Using SIESTA with PBE, the band gaps were computed for 8 crystals of three elements. The table below summarises the results. These calculations were based on structures that had earlier been relaxed with r2SCAN. Unlike the other columns, the mean atomic mass was taken from the formula rather than calculated.

```
crystal          structure  mean atomic mass (u)  band gap (eV)
Hf7NbSi8              Pmmm                  97.9            0.0
Hf7VSi8               Pmmm                  95.3            0.0
NbFeSb        half-Heusler                  90.2            0.5
MnCd3Se4              Pmm2                  88.5            0.8
BaSrSi4             C222_1                  56.2            0.0
ZrHfO4             P-42_1m                  55.6            3.7
Mg4Cd3O7              R-3m                  39.0            0.8
YBO3      cubic perovskite                  29.5            2.8
```

For the 3 crystals in the table that contain oxygen, the band gap averaged 2.4 eV. The remaining crystals averaged 0.3 eV. Crystals with a larger band gap tended to have a lower mean atomic mass. This tendency did not hold for NbFeSb and BaSrSi4. Although NbFeSb had the larger band gap (0.5 eV against 0.0 eV), its mean atomic mass of 90.2 u was higher than the 56.2 u of BaSrSi4.